**Density, mean nearest-neighbour distance and formation energy of crystals of space group R-3**

Listed below are 12 crystals of space group R-3 with their density, mean nearest-neighbour distance and formation energy, as computed with MACE-MPA-0 in MACE. The column of mean atomic mass depends only on the formula of each crystal, not on the calculations.

| crystal | mean atomic mass (u) | density (g/cm³) | mean nearest-neighbour distance (Å) | formation energy (eV/atom) |
|---|---|---|---|---|
| IrRu3Se8 | 94 | 8.56 | 2.496 | -0.4230 |
| Li16Nb2P8O | 21 | 2.15 | 2.357 | -0.8296 |
| BiSbO3 | 76 | 7.42 | 2.130 | -1.3641 |
| CdSnO3 | 56 | 6.85 | 2.113 | -1.5922 |
| NaSbO3 | 39 | 4.79 | 2.073 | -1.8024 |
| TaCd2BiO6 | 71 | 8.31 | 2.091 | -1.8677 |
| CaCdC2O6 | 27 | 3.66 | 1.511 | -1.9856 |
| LaZn2SbO6 | 49 | 5.79 | 2.059 | -2.1268 |
| CaMgC2O6 | 18 | 2.78 | 1.490 | -2.3434 |
| TiGeO3 | 34 | 3.81 | 1.940 | -2.4275 |
| Sr2LaIrO6 | 60 | 6.59 | 2.141 | -2.4428 |
| MgHfB2O6 | 32 | 5.28 | 1.535 | -3.0148 |

- Of the crystals listed, IrRu3Se8 has the largest mean nearest-neighbour distance (2.496 Å) and CaMgC2O6 the smallest (1.490 Å).
- The table shows a tendency for the mean nearest-neighbour distance to rise with the formation energy.
- Although NaSbO3 has a higher formation energy than Sr2LaIrO6 (-1.8024 eV/atom and -2.4428 eV/atom), its mean nearest-neighbour distance of 2.073 Å is smaller than the 2.141 Å of Sr2LaIrO6.
- Another exception concerns CaCdC2O6 and TiGeO3. The formation energy of CaCdC2O6, -1.9856 eV/atom, is higher than that of TiGeO3, -2.4275 eV/atom, yet the mean nearest-neighbour distance of CaCdC2O6, 1.511 Å, is smaller than that of TiGeO3, 1.940 Å.